This table lists the volume per atom and band gap of 10 crystals that contain aluminium, which I calculated with PBE in the unnamed code. The column with the mean atomic mass comes from the formulas, not from the calculations.

| crystal | structure | volume per atom (Å³) | mean atomic mass (u) | band gap (eV) |
|---|---|---|---|---|
| Sc3Al13N16 | Cm | 11 | 22.2 | 3.7 |
| CrAl3N4 | Pm-3m | 9 | 23.6 | 0.2 |
| AlSi2 | rutile | 21 | 27.7 | 0.0 |
| Al5P2 | C2/c | 17 | 28.1 | 0.0 |
| YAl3N4 | Cm | 12 | 28.2 | 2.4 |
| Al7Cu | Fm-3m | 16 | 31.6 | 0.0 |
| Y2AlN3 | Cmc2_1 | 15 | 41.1 | 1.9 |
| Zr3AlN4 | P-43m | 14 | 44.6 | 0.0 |
| Al3BiO3 | R3m | 15 | 48.3 | 0.7 |
| Al3Te2 | R-3c | 29 | 67.2 | 0.0 |

The band gap and the volume per atom tend to run against each other: where the band gap is larger, the volume per atom is mostly smaller. YAl3N4 has a larger band gap than CrAl3N4 (2.4 eV against 0.2 eV), yet its volume per atom is larger (12 Å³ against 9 Å³). Averaged over the 5 crystals that contain nitrogen, the band gap is 1.6 eV. For the rest it is 0.1 eV.